For 10 films that contain scandium I computed the density of states near the Fermi level, work function, band gap and surface energy with r2SCAN in VASP 6.6.1. The table gives the results.

```
crystal,crystal structure,film,DOS within 0.2 eV of the Fermi level (states/eV per atom),work function (eV),band gap (eV),surface energy (J/m²)
Sc2CO(10-10),R-3m,5.6 Å,0.5,3.8,0.00,2.9
ScBC(11-20),P6_3/mmc,4.4 Å,0.4,3.3,0.00,2.2
Sc6As2S(110),C2/m,14.1 Å,1.1,3.4,0.00,1.5
ScZn(110),CsCl type,9.3 Å,1.2,3.9,0.00,1.5
ScH2(110),fluorite,6.7 Å,0.3,2.0,0.00,1.3
ScZrGa2Ge2(010),Amm2,9.7 Å,0.4,4.1,0.00,1.2
Sc5As4Se(110),I4/m,18.1 Å,0.2,3.8,0.00,1.2
Sc2BiP(11-20),P6_3/mmc,9.4 Å,0.5,4.2,0.00,1.2
LaScGe(100),I4/mmm,4.3 Å,1.0,2.9,0.00,1.0
ScTe(11-20),NiAs type,6.1 Å,0.7,3.3,0.00,0.8
```

The surface energy ranges from 0.8 J/m² for ScTe(11-20) to 2.9 J/m² for Sc2CO(10-10). I find no clear link between the surface energy and the work function in this set.